### The Debye temperature and lattice parameter a of crystals of space group Pa-3 from calculation

For 8 crystals of space group Pa-3, the table gives the Debye temperature and lattice parameter a as calculated with PBE+D3(BJ) in VASP 6.6.1.

```
crystal  elastic Debye temperature (K)  a (Å)
ZrTe2                              191   7.07
ZrSe2                              251   6.58
HfSe2                              236   6.54
NiTe2                              256   6.32
HfS2                               303   6.23
PtAs2                              368   5.99
RuSe2                              444   5.94
TiS2                               421   5.93
```

In the table, the highest Debye temperature belongs to RuSe2 (444 K) and the lowest Debye temperature to ZrTe2 (191 K). Where the lattice parameter a is larger, the Debye temperature is mostly lower. Against this tendency, ZrSe2 has a larger lattice parameter a than HfSe2 (6.58 Å and 6.54 Å) and still a higher Debye temperature (251 K and 236 K).